Computed mean nearest-neighbour distance and formation energy of crystals that contain molybdenum

For 19 crystals that contain molybdenum, the following table gives the mean nearest-neighbour distance and formation energy. These values come from calculations with PBEsol, carried out in ABINIT.

| crystal | structure | mean nearest-neighbour distance (Å) | formation energy (eV/atom) |
|---|---|---|---|
| CsMo2BO8 | P-3m1 | 1.822 | -1.87 |
| Al2MoO6 | P-31m | 1.898 | -2.55 |
| CaMo2PbO8 | I-4 | 1.900 | -2.21 |
| HfMo3N4 | P-6m2 | 2.143 | -0.71 |
| TaMoN | P4/nmm | 2.169 | -0.92 |
| TaMoN2 | P-6m2 | 2.192 | -0.91 |
| Mo2GeC | P6_3/mmc | 2.259 | -0.16 |
| HfNbMoC | P-6m2 | 2.363 | -0.22 |
| TaVMoP3 | P-6 | 2.419 | -0.89 |
| Pt2MoSi3 | Pmc2_1 | 2.437 | -0.71 |
| NiMo3 | Pm-3n | 2.487 | 0.03 |
| MoSi2 | fluorite | 2.513 | 0.30 |
| TiMo2Si6 | C222 | 2.513 | -0.61 |
| MoSi2 | P6_222 | 2.552 | -0.57 |
| MoSi2 | I4/mmm | 2.588 | -0.60 |
| AlCuWMo | F-43m | 2.654 | 0.17 |
| VMo3 | Fm-3m | 2.674 | -0.10 |
| WMo2 | Fmmm | 2.716 | 0.00 |
| TaNbMo2 | Heusler | 2.768 | -0.16 |

On the whole, the formation energy and the mean nearest-neighbour distance rise together: where the formation energy is higher, the mean nearest-neighbour distance is mostly larger too, with some exceptions. Compare MoSi2 (fluorite) with TaNbMo2: MoSi2 (fluorite) has the higher formation energy, 0.30 eV/atom against -0.16 eV/atom, while its mean nearest-neighbour distance of 2.513 Å is smaller than the 2.768 Å of TaNbMo2. TaNbMo2 stands out with a mean nearest-neighbour distance of 2.768 Å, the largest in the table, while the mean nearest-neighbour distance of CsMo2BO8, at 1.822 Å, is the smallest. It should be kept in mind that such calculations say nothing about whether every one of these crystals can be made. Some of them are known only on paper.